## Calculated ionisation energy and minimum direct gap of films that contain tellurium

For 14 films that contain tellurium, the table gives the ionisation energy and minimum direct gap. These are calculated values, obtained with WC in GPAW. Before these calculations, all structures had been relaxed with PBEsol.

| crystal | crystal structure | film | ionisation energy (eV) | minimum direct gap (eV) |
|---|---|---|---|---|
| MgZnTe2(11-20) | P3m1 | 4.4 Å | 5.86 | 3.02 |
| Zn2Cd2TeS3(11-20) | – | 8 Å, Te at the surface | 5.83 | 2.15 |
| TeO2(101) | P4_12_12 | 8.1 Å | 5.66 | 2.16 |
| Mg3HgTe2S2(11-20) | P3m1 | 8.6 Å | 5.54 | 1.84 |
| Zn2TeS(11-20) | R3m | 6.1 Å | 5.52 | 1.97 |
| CdTe(10-10) | wurtzite | 7.9 Å | 5.32 | 1.46 |
| Mg2ZnHg2Te5(010) | Cm | 6.8 Å | 5.24 | 1.49 |
| HgCdTe2(11-20) | R3m | 6.9 Å | 5.02 | 1.11 |
| InTe(110) | C2/m | 8.3 Å | 5.01 | 0.83 |
| Sb4Te3Se3(010) | C2/m | 4.2 Å | 4.86 | 1.38 |
| Hg2TeSe(110) | – | 9 Å, Te at the surface | 4.80 | 0.48 |
| Sb4Te5Se(010) | C2/m | 8.5 Å | 4.77 | 0.70 |
| Ga10Hg5Te4Se6(010) | – | 9 Å, Te at the surface | 4.72 | 0.51 |
| Ge3TeSeS(11-20) | P3m1 | 9.9 Å | 4.65 | 0.61 |

If you sort the crystals by ionisation energy, the minimum direct gap mostly increases along with it, though a few crystals break the pattern. Compare Hg2TeSe(110) and Ge3TeSeS(11-20). The ionisation energy is higher for Hg2TeSe(110) (4.80 eV against 4.65 eV), but the minimum direct gap of Hg2TeSe(110) is smaller (0.48 eV against 0.61 eV), contrary to the trend. In this table, MgZnTe2(11-20) has the highest ionisation energy, at 5.86 eV, and Ge3TeSeS(11-20) the lowest, at 4.65 eV.